The table below lists the densities of states near the Fermi level of 12 crystals of three elements, calculated with PBE in Elk. I should mention that the geometries were relaxed with r2SCAN before these calculations were done. The mean atomic mass in the table is not a result of the calculations. It follows directly from the formula.

| crystal | structure | mean atomic mass (u) | DOS within 0.2 eV of the Fermi level (states/eV per atom) |
|---|---|---|---|
| NbRu6Mo | P4/mmm | 99.41 | 1.04 |
| TaWN2 | P3m1 | 98.20 | 0.76 |
| ScZn3B | Pm-3m | 50.38 | 0.62 |
| YPt3B | Pm-3m | 136.99 | 0.59 |
| TaMo3N4 | P2/m | 65.60 | 0.48 |
| Zr3WN4 | Pm-3m | 64.19 | 0.48 |
| Nb2CN | P4/mmm | 52.96 | 0.45 |
| Zr3NbN4 | Pm-3m | 52.83 | 0.41 |
| CdSnSe2 | P4/mmm | 97.27 | 0.20 |
| Na2CdPb | F-43m | 91.40 | 0.19 |
| Li2CdPb | F-43m | 83.37 | 0.17 |
| CaZn2Sb2 | P-3m1 | 82.87 | 0.04 |

- The density of states near the Fermi level ranges from 0.04 states/eV per atom for CaZn2Sb2 to 1.04 states/eV per atom for NbRu6Mo.
- Comparing the mean atomic mass with the density of states near the Fermi level, there is no clear relation between them for this set of crystals.
- With mean atomic masses of 98.20 u and 97.27 u, TaWN2 and CdSnSe2 hardly differ in this respect. In density of states near the Fermi level, though, they are clearly apart: 0.76 states/eV per atom for TaWN2 and 0.20 states/eV per atom for CdSnSe2.